The table lists the mean nearest-neighbour distance, band gap and formation energy of 20 crystals that contain sodium, calculated with PBEsol in VASP.

| crystal | mean nearest-neighbour distance (Å) | band gap (eV) | formation energy (eV/atom) |
|---|---|---|---|
| Na2SiSnCO7 (P2_1/m) | 1.66 | 3.23 | -2.047 |
| NaLiZrMoO6 (R3) | 1.97 | 2.40 | -2.494 |
| Na3LiNb4O12 (R3) | 1.98 | 2.91 | -2.614 |
| NaCo2AgO4 (C2/m) | 2.03 | 0.39 | -1.024 |
| NaGdTi2O6 (I-42m) | 2.04 | 2.09 | -3.111 |
| Ba2NaReO6 (Fm-3m) | 2.14 | 1.85 | -2.348 |
| Na2HfZnO4 (C2/m) | 2.17 | 2.87 | -2.356 |
| Na2SnAs2S6 (P-3) | 2.43 | 0.88 | -0.561 |
| NaLi5Br2Cl4 (C2/m) | 2.51 | 5.14 | -1.787 |
| Na2Nb3TeS6 (P-62m) | 2.52 | 0.00 | -1.168 |
| Na2ZnSnSe3S (Cm) | 2.55 | 0.23 | -0.715 |
| Na2Cd3Se3S (R3m) | 2.63 | 0.96 | -0.677 |
| Na2MgSe2 (Ibam) | 2.69 | 2.08 | -1.117 |
| Na6CdCl8 (Fm-3m) | 2.72 | 4.13 | -1.702 |
| NaBiSe2 (R3m) | 2.73 | 1.26 | -0.513 |
| Na4H3I (Pm-3m) | 2.81 | 2.85 | -0.300 |
| Na3SbAs2I2 (Fmm2) | 2.88 | 0.00 | -0.438 |
| NaAs (P4/mmm) | 2.96 | 0.00 | -0.225 |
| NaLi6Sc (R-3m) | 2.97 | 0.00 | 0.150 |
| K2NaP (P6_3mc) | 3.03 | 0.24 | -0.218 |

The lowest formation energy, -3.111 eV/atom, belongs to NaGdTi2O6, and the highest, 0.150 eV/atom, to NaLi6Sc. Crystals with a larger mean nearest-neighbour distance tend to have a higher formation energy as well. Compared with Na2SnAs2S6, Na6CdCl8 has a larger mean nearest-neighbour distance (2.72 Å against 2.43 Å) but a lower formation energy (-1.702 eV/atom against -0.561 eV/atom), contrary to the trend. Of the crystals listed, 7 contain oxygen. Their formation energy averages -2.285 eV/atom, that of the others -0.713 eV/atom.